### Results for crystals of four elements: elastic constant C13, density and density of states near the Fermi level

Here you find 19 crystals of four elements. For each of them, the elastic constant C13, density and density of states near the Fermi level were calculated with PBE in the unnamed code, and the table shows the results.

| crystal | C13 (GPa) | density (g/cm³) | DOS within 0.2 eV of the Fermi level (states/eV per atom) |
|---|---|---|---|
| Hg2PbSe2S (P-3m1) | 43 | 8.829 | 0.2 |
| HfTiSbP (P6_3mc) | 89 | 8.097 | 0.3 |
| LuMnCoSi2 (I-4m2) | 113 | 7.766 | 1.0 |
| GaInAs2N4 (P3m1) | 63 | 5.687 | 0.1 |
| LaZnSbS (P4/nmm) | 30 | 5.789 | 0.1 |
| LaMgBiSb (P4/nmm) | 33 | 7.002 | 0.5 |
| NaSc2AgTe4 (P4/mmm) | 29 | 5.651 | 0.3 |
| Sc2Ni3Ru3C2 (P-4m2) | 137 | 7.817 | 0.6 |
| TaWMoN3 (R3) | 217 | 13.275 | 0.5 |
| HfVWC3 (P3m1) | 220 | 11.696 | 0.5 |
| CaTiTeO2 (P3m1) | 61 | 4.905 | 0.2 |
| GaInSbP (R3m) | 25 | 4.976 | 0.1 |
| BaCaGa4P4 (P-3m1) | 29 | 4.219 | 0.0 |
| In2BSb2P (P3m1) | 35 | 5.312 | 0.1 |
| GaIn2SbAs2 (P-3m1) | 46 | 6.575 | 0.5 |
| Mg6Zn2PN (P4/mmm) | 25 | 2.719 | 0.4 |
| ZrNiRuSi2 (I-4m2) | 124 | 6.941 | 0.5 |
| BaLaNi2O6 (P4/mmm) | 113 | 6.932 | 0.7 |
| FeNi4Ir2Ge (P4/mmm) | 161 | 12.503 | 0.8 |

Compare LaMgBiSb and ZrNiRuSi2. Their density is almost equal, at 7.002 g/cm³ and 6.941 g/cm³, while the elastic constant C13 is 33 GPa for LaMgBiSb and 124 GPa for ZrNiRuSi2. If you compare the density and the elastic constant C13 column, you will see that a higher density mostly goes with a higher elastic constant C13. One exception is Hg2PbSe2S, whose density of 8.829 g/cm³ is higher than the 6.932 g/cm³ of BaLaNi2O6, whilst its elastic constant C13, 43 GPa, is lower than 113 GPa. LaZnSbS is another exception. Its density of 5.789 g/cm³ is higher than the value of 4.905 g/cm³ for CaTiTeO2, yet its elastic constant C13, 30 GPa, is lower than that of CaTiTeO2 (61 GPa). The 4 crystals that contain nickel have a mean elastic constant C13 of 134 GPa, the others one of 71 GPa.

With PBE, calculated volumes tend to be slightly larger than measured ones, which makes the densities slightly too low. Calculations of this kind do not tell us whether all of these crystals can be made. Some of them exist only on paper.